Crystals of space group P-62m that contain germanium: calculated lattice parameter a, density and density of states near the Fermi level

For 8 crystals of space group P-62m that contain germanium, the lattice parameter a, density and density of states near the Fermi level were calculated with PBEsol in Quantum ESPRESSO. The values are collected in the following table.

```
crystal       a (Å)  density (g/cm³)  DOS within 0.2 eV of the Fermi level (states/eV per atom)
Ti3Co3Si2Ge  5.9718             6.46                                                      0.735
Cu2Ge        6.0529             8.15                                                      0.288
TiCoGe       6.0832             7.50                                                      0.803
Ni6Ge2P      6.0988             8.59                                                      0.226
FeRhGe       6.4373             9.34                                                      0.704
MnRhGe       6.4732             8.94                                                      0.504
HfRhGe       6.5505            12.20                                                      0.653
Pt6Si2Ge     6.6139            16.37                                                      0.204
```

- Of all entries, Pt6Si2Ge shows the largest lattice parameter a and Ti3Co3Si2Ge the smallest, with values of 6.6139 Å and 5.9718 Å.
- Crystals with a higher density tend to have a larger lattice parameter a as well.
- The comparison of Cu2Ge with TiCoGe departs from the trend: the density is 8.15 g/cm³ for Cu2Ge and 7.50 g/cm³ for TiCoGe, but the lattice parameter a is 6.0529 Å and 6.0832 Å, so Cu2Ge has the smaller value.
- Splitting the table by whether the crystals contain rhodium gives a mean lattice parameter a of 6.4870 Å for those 3 and 6.1641 Å for the rest.